This table covers 9 crystals that contain strontium. The volume per atom, density and band gap shown for each were calculated with PBE, with the unnamed plane-wave code as the code.

| crystal | volume per atom (Å³) | density (g/cm³) | band gap (eV) |
|---|---|---|---|
| BaSrRu2O6 (Amm2) | 12.9 | 6.7 | 0.000 |
| Sr4NbSbS8 (C2/m) | 26.6 | 3.7 | 0.000 |
| BaSr3Zr4O12 (Im-3m) | 14.7 | 5.4 | 3.285 |
| SrZrTiPbO6 (I-4) | 13.3 | 6.6 | 2.514 |
| Sr2ZrRuO6 (I4/m) | 13.3 | 5.8 | 0.000 |
| Ba3Sr3GaBiO2 (P-4m2) | 30.2 | 5.4 | 0.000 |
| Sr3Sn2O7 (I4/mmm) | 14.7 | 5.8 | 1.906 |
| SrLi2PbN2 (Fmmm) | 17.8 | 5.2 | 0.000 |
| SrCrO3 (cubic perovskite) | 11.3 | 5.5 | 0.000 |

The density is highest for BaSrRu2O6 (6.7 g/cm³) and lowest for Sr4NbSbS8 (3.7 g/cm³). As a rule of thumb for this table, the larger the volume per atom, the lower the density, although the trend is not strict. For SrZrTiPbO6 against SrCrO3 it works the other way: the larger volume per atom belongs to SrZrTiPbO6 (13.3 Å³ against 11.3 Å³), but the density of SrZrTiPbO6 is higher (6.6 g/cm³ against 5.5 g/cm³). SrZrTiPbO6 has the larger volume per atom but still the higher density, since its atoms weigh 52.99 u on average, compared with 37.52 u in SrCrO3.

As usual with PBE, the calculated band gaps tend to fall below the measured values.